The maximum shift of a host atom, defect formation energy and outward shift of the neighbours of 20 point defects in crystals that contain oxygen in this table come from LDA calculations in the unnamed plane-wave code.

```json
[
  {"crystal": "NaInW2O8", "crystal structure": "P2", "defect": "O vacancy (site 4 of 4), cell of 23 atoms", "max. shift of a host atom (Å)": 0.423, "defect formation energy (eV)": 5.6, "mean outward shift of neighbours (Å)": -0.25},
  {"crystal": "ScAlGaInO6", "crystal structure": "R3", "defect": "Al-on-In antisite, cell of 40 atoms", "max. shift of a host atom (Å)": 0.221, "defect formation energy (eV)": -3.4, "mean outward shift of neighbours (Å)": -0.16},
  {"crystal": "TiIrO4", "crystal structure": "Cmmm", "defect": "O vacancy (next to 1 Ir and 2 Ti), cell of 23 atoms", "max. shift of a host atom (Å)": 0.485, "defect formation energy (eV)": 4.3, "mean outward shift of neighbours (Å)": -0.05},
  {"crystal": "Ba2I2O", "crystal structure": "Ibam", "defect": "I vacancy, cell of 29 atoms", "max. shift of a host atom (Å)": 0.096, "defect formation energy (eV)": 4.0, "mean outward shift of neighbours (Å)": -0.02},
  {"crystal": "LiNbO2", "crystal structure": "P6_3/mmc", "defect": "Li-on-Nb antisite, cell of 32 atoms", "max. shift of a host atom (Å)": 0.074, "defect formation energy (eV)": 2.1, "mean outward shift of neighbours (Å)": 0.00},
  {"crystal": "La3LuO6", "crystal structure": "Cm", "defect": "O vacancy (site 5 of 6), cell of 29 atoms", "max. shift of a host atom (Å)": 0.158, "defect formation energy (eV)": 7.1, "mean outward shift of neighbours (Å)": 0.01},
  {"crystal": "GaCuGe2O6", "crystal structure": "R3", "defect": "Cu vacancy, cell of 39 atoms", "max. shift of a host atom (Å)": 0.177, "defect formation energy (eV)": -0.5, "mean outward shift of neighbours (Å)": 0.02},
  {"crystal": "La2O3", "crystal structure": "C2/m", "defect": "O vacancy (4-fold site), −2.4% biaxial strain in the (10-10) plane, cell of 29 atoms", "max. shift of a host atom (Å)": 0.105, "defect formation energy (eV)": 7.1, "mean outward shift of neighbours (Å)": 0.06},
  {"crystal": "KCoO2", "crystal structure": "P4/nmm", "defect": "K vacancy, cell of 31 atoms", "max. shift of a host atom (Å)": 0.121, "defect formation energy (eV)": 3.0, "mean outward shift of neighbours (Å)": 0.07},
  {"crystal": "CoO", "crystal structure": "R-3m", "defect": "Co vacancy, cell of 27 atoms", "max. shift of a host atom (Å)": 0.218, "defect formation energy (eV)": -2.4, "mean outward shift of neighbours (Å)": 0.13},
  {"crystal": "Ba2ZrTiO6", "crystal structure": "P4mm", "defect": "Ti vacancy, cell of 39 atoms", "max. shift of a host atom (Å)": 0.292, "defect formation energy (eV)": 16.6, "mean outward shift of neighbours (Å)": 0.14},
  {"crystal": "YAl3O6", "crystal structure": "R3", "defect": "Al vacancy (site 1 of 3), cell of 39 atoms", "max. shift of a host atom (Å)": 0.649, "defect formation energy (eV)": 12.3, "mean outward shift of neighbours (Å)": 0.16},
  {"crystal": "ScZnInO4", "crystal structure": "R3m", "defect": "Sc vacancy, cell of 27 atoms", "max. shift of a host atom (Å)": 0.420, "defect formation energy (eV)": 12.8, "mean outward shift of neighbours (Å)": 0.17},
  {"crystal": "Li2SiO3", "crystal structure": "Cmc2_1", "defect": "Li-on-Si antisite, cell of 48 atoms", "max. shift of a host atom (Å)": 0.539, "defect formation energy (eV)": 10.6, "mean outward shift of neighbours (Å)": 0.17},
  {"crystal": "MgAl2O4", "crystal structure": "spinel", "defect": "Al vacancy, cell of 27 atoms", "max. shift of a host atom (Å)": 0.221, "defect formation energy (eV)": 13.0, "mean outward shift of neighbours (Å)": 0.20},
  {"crystal": "BaTiO3", "crystal structure": "Amm2", "defect": "Ti vacancy, +2.4% biaxial strain in the (001) plane, cell of 29 atoms", "max. shift of a host atom (Å)": 0.288, "defect formation energy (eV)": 15.0, "mean outward shift of neighbours (Å)": 0.20},
  {"crystal": "AlGa2InO6", "crystal structure": "R3", "defect": "Al vacancy, cell of 39 atoms", "max. shift of a host atom (Å)": 0.330, "defect formation energy (eV)": 12.8, "mean outward shift of neighbours (Å)": 0.20},
  {"crystal": "YBiTeO2", "crystal structure": "I4mm", "defect": "Bi vacancy, cell of 24 atoms", "max. shift of a host atom (Å)": 0.207, "defect formation energy (eV)": 3.4, "mean outward shift of neighbours (Å)": 0.21},
  {"crystal": "CeO2", "crystal structure": "I4_1/amd", "defect": "Ce vacancy, cell of 29 atoms", "max. shift of a host atom (Å)": 0.398, "defect formation energy (eV)": 17.3, "mean outward shift of neighbours (Å)": 0.25},
  {"crystal": "Hf2SiSnO8", "crystal structure": "I-4m2", "defect": "Hf vacancy (8-fold site), cell of 23 atoms", "max. shift of a host atom (Å)": 0.402, "defect formation energy (eV)": 18.7, "mean outward shift of neighbours (Å)": 0.27}
]
```

The Hf vacancy in Hf2SiSnO8 has the largest outward shift of the neighbours in the table, 0.27 Å, and the O vacancy in NaInW2O8 the smallest, -0.25 Å. The defect formation energy and the outward shift of the neighbours tend to rise together: a higher defect formation energy mostly comes with a larger outward shift of the neighbours. An exception: the O vacancy in NaInW2O8 has a higher defect formation energy than the Co vacancy in CoO (5.6 eV against -2.4 eV), while its outward shift of the neighbours is smaller (-0.25 Å against 0.13 Å). A further exception: the Ti vacancy in Ba2ZrTiO6 has a higher defect formation energy than the Bi vacancy in YBiTeO2, 16.6 eV against 3.4 eV, but its outward shift of the neighbours is smaller, 0.14 Å against 0.21 Å. Averaged over the 4 crystals that contain indium, the outward shift of the neighbours is -0.01 Å. The remaining crystals average 0.11 Å. Defect energies are for neutral defects, with atoms exchanged with the pure elements.